This table reports calculated net spin moment per atom and mean nearest-neighbour distance for 7 films that contain nickel. All values come from PBE calculations performed in VASP.

| crystal | crystal structure | film | net moment per atom (μB) | mean nearest-neighbour distance (Å) |
|---|---|---|---|---|
| Fe2NiO3(001) | – | 13 Å, Fe at the surface | 1.662 | 2.084 |
| FeCoNi(001) | P2/m | 12.3 Å | 1.665 | 2.473 |
| Ni3Pt(10-10) | – | 9 Å, Pt at the surface | 0.567 | 2.471 |
| BeFeNi2(110) | P4/mmm | 5.4 Å | 0.883 | 2.290 |
| Fe2CoNi(110) | P4/mmm | 4.1 Å | 2.057 | 2.375 |
| NiPd(11-20) | R-3m | 4.0 Å | 0.581 | 2.498 |
| MnNi2Sn(110) | Heusler | 6.4 Å | 1.128 | 2.554 |

For the crystals listed, net spin moment per atom and mean nearest-neighbour distance appear to be unrelated, at least in any clear way. With a net spin moment per atom of 2.057 μB, Fe2CoNi(110) stands at the top of the set. Ni3Pt(10-10) stands at the bottom, with 0.567 μB.